### Calculated values of density and volume per atom for crystals with the rock-salt structure

For 8 crystals with the rock-salt structure, the table gives the density and volume per atom. The values come from calculations with r2SCAN+rVV10, carried out in the unnamed code. The mean atomic mass in the table comes from the chemical formula, not from the calculations.

| crystal | mean atomic mass (u) | density (g/cm³) | volume per atom (Å³) |
|---|---|---|---|
| PbTe | 167.40 | 8.1 | 34.16 |
| GaBi | 139.35 | 9.0 | 25.68 |
| SnTe | 123.16 | 6.5 | 31.69 |
| PbS | 119.63 | 7.6 | 26.22 |
| GaSb | 95.74 | 6.8 | 23.30 |
| GaAs | 72.32 | 6.4 | 18.68 |
| GaP | 50.35 | 5.0 | 16.62 |
| GaN | 41.87 | 7.5 | 9.33 |

The mean atomic mass and the volume per atom mostly rise together in this table. Compare GaBi with SnTe. The mean atomic mass is 139.35 u for GaBi and 123.16 u for SnTe. The volume per atom, however, is 25.68 Å³ for GaBi and 31.69 Å³ for SnTe, so it is smaller for GaBi. Down the group, the volume per atom increases without interruption: GaN 9.33 Å³, GaP 16.62 Å³, GaAs 18.68 Å³, GaSb 23.30 Å³, GaBi 25.68 Å³. Of the crystals in the table, 5 contain gallium. Their volume per atom averages 18.72 Å³, against 30.69 Å³ for the others.